## Calculated band gap and volume per atom of crystals of space group R-3

This table holds 10 crystals of space group R-3. Each row gives the band gap and volume per atom, calculated with AM05 in SIESTA.

| crystal | band gap (eV) | volume per atom (Å³) |
|---|---|---|
| Sn | 0.00 | 30.909 |
| Si | 0.00 | 17.858 |
| Ge | 0.00 | 21.088 |
| Pd4PtRuBi6 | 0.00 | 22.167 |
| AlCoO3 | 1.01 | 8.544 |
| LiBiF6 | 2.18 | 13.101 |
| BaSnO3 | 2.64 | 16.475 |
| Li2TaSbO6 | 2.67 | 10.771 |
| LiTaO3 | 4.47 | 11.290 |
| YAlO3 | 4.76 | 11.281 |

The volume per atom of Sn is 30.909 Å³. This is the largest value here. The smallest value belongs to AlCoO3, at 8.544 Å³. As a rule, a larger volume per atom comes with a smaller band gap. The rule is a tendency, not a law. An exception is LiTaO3 against AlCoO3: LiTaO3 has the larger volume per atom of the two (11.290 Å³ against 8.544 Å³), yet its band gap of 4.47 eV is larger than that of AlCoO3 (1.01 eV).